## Point defects in crystals that contain oxygen: maximum atomic spin moment and maximum gap near the Fermi level

The table lists the maximum atomic spin moment and maximum gap near the Fermi level of 12 point defects in crystals that contain oxygen, calculated with HISS in the unnamed plane-wave code. Before these calculations, the structures had been relaxed with HSE06.

| crystal | crystal structure | defect | max. spin moment of an atom (μB) | max. gap near the Fermi level (eV) |
|---|---|---|---|---|
| MgTi2O5 | Cmcm | P-doped, cell of 48 atoms | 0.496 | 2.790 |
| AuPO4 | C2/c | Pt-doped, cell of 36 atoms | 0.603 | 2.930 |
| HfO2 | Pca2_1 | 6.25% H | 0.087 | 4.558 |
| Y2Si2O7 | P2_1/m | Fe-doped, cell of 44 atoms | 3.161 | 3.305 |
| TiO2 | I4_1/amd | P-doped, cell of 30 atoms | 0.498 | 2.454 |
| NbAlO4 | C2/m | Cd-doped, cell of 36 atoms | 0.750 | 2.958 |
| Si2N2O | Cmc2_1 | Mn-doped, cell of 40 atoms | 2.658 | 2.993 |
| SrAl4O7 | C2/c | P-doped, cell of 24 atoms | 0.420 | 2.544 |
| BaSc2Se4O12 | P-1 | Ga-doped, cell of 38 atoms | 0.231 | 4.810 |
| CaAl2O4 | P2_1/m | Hg-doped, cell of 56 atoms | 0.307 | 3.866 |
| BiFeO3 | R3c | P-doped, cell of 40 atoms | 4.164 | 3.701 |
| AlCuO2 | P6_3/mmc | Se-doped, cell of 32 atoms | 0.374 | 1.732 |

The largest maximum gap near the Fermi level was found for Ga-doped BaSc2Se4O12, at 4.810 eV. The smallest maximum gap near the Fermi level belonged to Se-doped AlCuO2, at 1.732 eV. No clear relation between maximum gap near the Fermi level and maximum atomic spin moment was seen in this table. The maximum gap near the Fermi level of Cd-doped NbAlO4 (2.958 eV) was close to that of Mn-doped Si2N2O (2.993 eV). Their maximum atomic spin moment, however, was clearly different, at 0.750 μB and 2.658 μB.